The density of states near the Fermi level and maximum atomic spin moment of films that contain cobalt compared

Consider the 12 films that contain cobalt in the table below, whose density of states near the Fermi level and maximum atomic spin moment have been obtained from PW91 calculations run in SIESTA 5.4.2. Before these calculations, the structures were relaxed with PBE, a different method.

```
crystal         crystal structure    film  DOS within 0.2 eV of the Fermi level (states/eV per atom)  max. spin moment of an atom (μB)
BaCoCuAs2(100)              I-4m2   4.1 Å                                                      0.688                               0.2
HfCo(110)               CsCl type  11.2 Å                                                      0.687                               0.8
Al4Co(10-11)                 R-3m   9.8 Å                                                      0.603                               0.8
CoRu(001)                    P2/m   6.4 Å                                                      1.584                               1.4
Co3Ag(100)                 I4/mmm   3.7 Å                                                      1.092                               1.8
Co4Pd(010)                   Immm   7.1 Å                                                      1.224                               1.9
CoPd(001)                   Fd-3m   7.5 Å                                                      1.272                               2.0
La2CoRuO6(010)             P2_1/c   8.6 Å                                                      0.573                               2.5
Fe2Co3(001)                I4/mmm  14.2 Å                                                      0.652                               2.8
FeCoNi(11-20)                P3m1   5.0 Å                                                      1.223                               3.1
FeCoPd2(110)                 Pmmm   4.4 Å                                                      1.115                               3.3
MnCoNi2(110)                 Pmmm   8.3 Å                                                      1.048                               3.9
```

If we compare the maximum atomic spin moment with the density of states near the Fermi level, no clear pattern emerges from these crystals. The maximum atomic spin moment ranges from 0.2 μB for BaCoCuAs2(100) up to 3.9 μB for MnCoNi2(110).